Defect formation energy, maximum shift of a host atom and outward shift of the neighbours for a set of point defects in crystals that contain nitrogen

Below are calculated values of the defect formation energy, maximum shift of a host atom and outward shift of the neighbours for 8 point defects in crystals that contain nitrogen. The method is PET-OMat-S, and the program is UPET.

| crystal | crystal structure | defect | defect formation energy (eV) | max. shift of a host atom (Å) | mean outward shift of neighbours (Å) |
|---|---|---|---|---|---|
| YAl2In2N5 | R3m | N vacancy (next to 6 In), cell of 39 atoms | 1.3 | 0.04 | 0.0 |
| Ta5NbN6 | Pmm2 | N vacancy (site 3 of 4), cell of 23 atoms | 3.7 | 0.02 | 0.0 |
| Ge5SnN8 | Pm | Ge vacancy (site 4 of 5), cell of 27 atoms | 8.7 | 0.37 | 0.1 |
| InAlN2 | P3m1 | In vacancy (site 1 of 3), cell of 35 atoms | 5.8 | 0.13 | 0.1 |
| Ta2CN | Cmc2_1 | C-on-N antisite, cell of 32 atoms | 2.2 | 0.01 | 0.0 |
| W2MoN3 | P-6m2 | W-on-Mo antisite, cell of 24 atoms | 0.4 | 0.02 | 0.0 |
| ZrMoN2 | P-6m2 | N vacancy, −0.5% biaxial strain in the (0001) plane, cell of 35 atoms | 0.8 | 0.08 | 0.0 |
| SrZrN2 | R-3m | Sr vacancy, cell of 27 atoms | 3.8 | 0.11 | 0.1 |

The table shows a link between the two properties. A larger outward shift of the neighbours mostly comes with a larger maximum shift of a host atom. The maximum shift of a host atom is largest for the Ge vacancy in Ge5SnN8, with 0.37 Å. It is smallest for the C-on-N antisite in Ta2CN, with 0.01 Å.

The pure elements serve as the source and sink of atoms. The defects themselves are neutral.